### Calculated formation energy, density of states near the Fermi level, band gap and density of crystals that contain barium

The table below gives calculated values of the formation energy, density of states near the Fermi level, band gap and density for 13 crystals that contain barium. All calculations used PBEsol as implemented in VASP.

<table>
<tr><th>crystal</th><th>structure</th><th>formation energy (eV/atom)</th><th>DOS within 0.2 eV of the Fermi level (states/eV per atom)</th><th>band gap (eV)</th><th>density (g/cm³)</th></tr>
<tr><td>Ba2NbSnO6</td><td>I4/m</td><td>-2.6226</td><td>0.18</td><td>0.00</td><td>6.612</td></tr>
<tr><td>BaCaCr2O6</td><td>P4/mmm</td><td>-2.4466</td><td>0.71</td><td>0.00</td><td>5.669</td></tr>
<tr><td>Ba2CaReS6</td><td>I4/m</td><td>-1.2681</td><td>0.49</td><td>0.00</td><td>4.804</td></tr>
<tr><td>Ba2ZrHfP4</td><td>P4mm</td><td>-1.1090</td><td>0.06</td><td>0.00</td><td>5.035</td></tr>
<tr><td>BaLaNi2S6</td><td>Fm-3m</td><td>-1.0161</td><td>0.68</td><td>0.00</td><td>5.251</td></tr>
<tr><td>BaCa3O</td><td>Pm-3m</td><td>-0.8316</td><td>0.67</td><td>0.00</td><td>3.113</td></tr>
<tr><td>BaNa2BrN</td><td>P4/mmm</td><td>-0.6996</td><td>0.33</td><td>0.00</td><td>3.732</td></tr>
<tr><td>BaCaPd4Sb4</td><td>I4/mmm</td><td>-0.6375</td><td>0.38</td><td>0.00</td><td>7.676</td></tr>
<tr><td>BaInP</td><td>P6_3/mmc</td><td>-0.5518</td><td>0.48</td><td>0.00</td><td>5.494</td></tr>
<tr><td>BaNiAgP2</td><td>I-4m2</td><td>-0.4917</td><td>0.63</td><td>0.00</td><td>6.223</td></tr>
<tr><td>BaIn4</td><td>I4/mmm</td><td>-0.4025</td><td>0.26</td><td>0.00</td><td>6.769</td></tr>
<tr><td>BaAl2</td><td>P4/nmm</td><td>-0.2387</td><td>0.31</td><td>0.00</td><td>3.720</td></tr>
<tr><td>BaNa6As</td><td>R-3m</td><td>-0.0865</td><td>0.54</td><td>0.00</td><td>2.135</td></tr>
</table>

No clear relation between density and formation energy is apparent in this table. Among the crystals listed, the highest formation energy is found for BaNa6As, at -0.0865 eV/atom, while Ba2NbSnO6 has the lowest, at -2.6226 eV/atom. Not all of these crystals are necessarily accessible, since calculations of this kind do not address whether they can be made, and some exist only on paper.